**Crystals of space group P-6m2: densities of states near the Fermi level**

For 8 crystals of space group P-6m2, the table gives the densities of states near the Fermi level as calculated with PBE in ABINIT. The structures come from a prior relaxation with PBEsol. Only the mean atomic mass derives from the formula itself, not from the calculations.

| crystal | mean atomic mass (u) | DOS within 0.2 eV of the Fermi level (states/eV per atom) |
|---|---|---|
| Li2GaBC2 | 20 | 0.107 |
| Al7Ni | 31 | 0.391 |
| TiNbAlC | 45 | 0.342 |
| TiMo2N3 | 47 | 0.366 |
| CrMo2N3 | 48 | 0.629 |
| RuMo2N3 | 56 | 0.535 |
| Al3Ir | 68 | 0.418 |
| Zr4AlSn | 85 | 0.808 |

The data show a broad trend in which the density of states near the Fermi level is higher where the mean atomic mass is higher. The tendency does not hold for Al3Ir and CrMo2N3. With a mean atomic mass of 68 u, Al3Ir exceeds CrMo2N3 (48 u) in this respect, but its density of states near the Fermi level of 0.418 states/eV per atom is lower than that of CrMo2N3, which is 0.629 states/eV per atom. The highest density of states near the Fermi level belongs to Zr4AlSn, with 0.808 states/eV per atom. At the other end, the density of states near the Fermi level of Li2GaBC2 is lowest, with 0.107 states/eV per atom.